### The density and mean nearest-neighbour distance of crystals of space group Pm

What follows is a table of 15 crystals of space group Pm. For each, the density and mean nearest-neighbour distance come from calculations with PBE, carried out in Quantum ESPRESSO.

```
crystal      density (g/cm³)  mean nearest-neighbour distance (Å)
Pt3IrSi4              12.268                               2.4238
TiTaVWC2              10.730                               2.1007
Ni2Pd2PtSi3            9.058                               2.3466
Pd3IrSi4               8.687                               2.4309
Ti2Ni3PtSi2            8.233                               2.4459
Al4NiPtRu2             8.060                               2.5105
Ni3IrSi4               7.744                               2.3232
NiPdSiGe               7.629                               2.3966
Zn2CdSnO4              6.106                               2.0550
HfTi3Si4               5.807                               2.5129
CsBaSb4                5.100                               3.1690
HfSi4GeN8              4.690                               1.7740
ZrHfTi2S8              4.489                               2.4923
Mg2GeSnO4              4.045                               2.0112
ScAl3N4                3.264                               1.9186
```

There is no evident pattern connecting the density with the mean nearest-neighbour distance among these crystals. Of all the crystals in the table, CsBaSb4 has the largest mean nearest-neighbour distance, at 3.1690 Å, and HfSi4GeN8 has the smallest, at 1.7740 Å. In the series Ni3IrSi4 2.3232 Å, Pd3IrSi4 2.4309 Å, Pt3IrSi4 2.4238 Å, only one element changes, moving down a group of the periodic table, but the mean nearest-neighbour distance does not rise or fall consistently.